Crystals that contain caesium: band gap, effective hole mass and effective electron mass

This entry collects the band gap, effective hole mass and effective electron mass of 7 crystals that contain caesium. The values are results of LDA calculations performed with GPAW. All structures used here were first relaxed with PBE. The column of mean atomic mass is derived from the chemical formulae rather than from the calculations.

```
crystal       structure  band gap (eV)  hole mass (mₑ)  mean atomic mass (u)  electron mass (mₑ)
Cs2AgAuI3Cl3       Fmm2           0.87           1.114                105.77                0.54
Cs2Au2I3Cl3        Fmm2           0.98           1.244                114.68                0.39
Cs2Pb2Br3Cl3       Amm2           1.82           0.253                102.63                0.24
Cs2CdCl3F          I4mm           2.97           0.935                 71.94                0.51
Cs2CdCl2F2       I4/mmm           3.10           0.803                 69.59                0.51
Cs2CdClF3          Immm           3.22           0.892                 67.24                0.50
CsRbLi4Cl6         C2/m           4.77           1.204                 38.24                0.42
```

The values of effective hole mass lie between 0.253 mₑ, found for Cs2Pb2Br3Cl3, and 1.244 mₑ, found for Cs2Au2I3Cl3. The effective hole mass and the mean atomic mass do not appear to be related in any systematic way here.